For 10 films with (100) faces, the table gives the band gap, ionisation energy and electron affinity, all calculated in GPAW 26.7.0 at the HSE06@PBE level. For the structures, we relied on a prior relaxation with r2SCAN.

| crystal | crystal structure | film | band gap (eV) | ionisation energy (eV) | electron affinity (eV) |
|---|---|---|---|---|---|
| SnO2(100) | Pbcn | 9.5 Å | 2.7 | 9.278 | 6.529 |
| In2O3(100) | C2/m | 17.4 Å | 2.1 | 7.438 | 5.333 |
| CsAuBr3(100) | I4/mmm | 7.6 Å | 2.2 | 7.022 | 4.800 |
| InTlS2(100) | I4/mcm | 15.5 Å | 1.6 | 6.328 | 4.717 |
| AlGa2Sb3(100) | I-4m2 | 6.6 Å | 0.6 | 5.019 | 4.373 |
| Cd3SeS2(100) | Imm2 | 8.4 Å | 2.4 | 6.512 | 4.092 |
| AlGa2As3(100) | Imm2 | 8.0 Å | 1.8 | 5.486 | 3.731 |
| Si3Sn(100) | P2/m | 22.8 Å, H-capped | 0.9 | 4.577 | 3.704 |
| HfO2(100) | I4_1/amd | 8.0 Å | 6.0 | 7.920 | 1.901 |
| NaBF4(100) | Cmcm | 6.8 Å | 10.1 | 11.245 | 1.122 |

- NaBF4(100) comes out on top for band gap with 10.1 eV, while AlGa2Sb3(100) sits at the bottom with 0.6 eV.
- The ionisation energy and the band gap mostly move together, so a higher ionisation energy usually means a larger band gap.
- In2O3(100) doesn't follow this tendency: its ionisation energy is higher than that of Cd3SeS2(100) (7.438 eV against 6.512 eV), yet its band gap is smaller (2.1 eV against 2.4 eV).